Progress table: mean nearest-neighbour distance and surface energy of films with (0001) faces

I have now computed mean nearest-neighbour distance and surface energy for 10 films with (0001) faces with PET-OMat-S, running UPET 0.3.1, and the results are collected in the following table.

| crystal | crystal structure | film | mean nearest-neighbour distance (Å) | surface energy (J/m²) |
|---|---|---|---|---|
| SiO2(0001) | P3_221 | 10.9 Å | 1.6031 | 2.24 |
| VSi2(0001) | P6_422 | 6.4 Å | 2.4811 | 1.99 |
| TaSiGe(0001) | P3_212 | 8.9 Å | 2.6095 | 1.68 |
| CrSi2(0001) | P6_222 | 8.5 Å | 2.4182 | 1.68 |
| TaGe2(0001) | P6_222 | 6.7 Å | 2.6877 | 1.51 |
| Cu(0001) | hcp | 14.9 Å | 2.5503 | 1.40 |
| Ni3Sn(0001) | P6_3/mmc | 6.3 Å | 2.5589 | 1.39 |
| Ag(0001) | R-3m | 7.1 Å | 2.9263 | 0.72 |
| Li(0001) | hcp | 20.0 Å | 3.0042 | 0.45 |
| Te(0001) | P3_221 | 10.0 Å | 2.8382 | 0.32 |

The mean nearest-neighbour distance ranges from 1.6031 Å for SiO2(0001) to 3.0042 Å for Li(0001). As far as I can see, the mean nearest-neighbour distance tends to run against the surface energy: where the surface energy is higher, the mean nearest-neighbour distance is usually smaller. I note an exception in TaSiGe(0001) compared with Cu(0001): its surface energy is higher (1.68 J/m² versus 1.40 J/m²), while its mean nearest-neighbour distance is larger (2.6095 Å versus 2.5503 Å).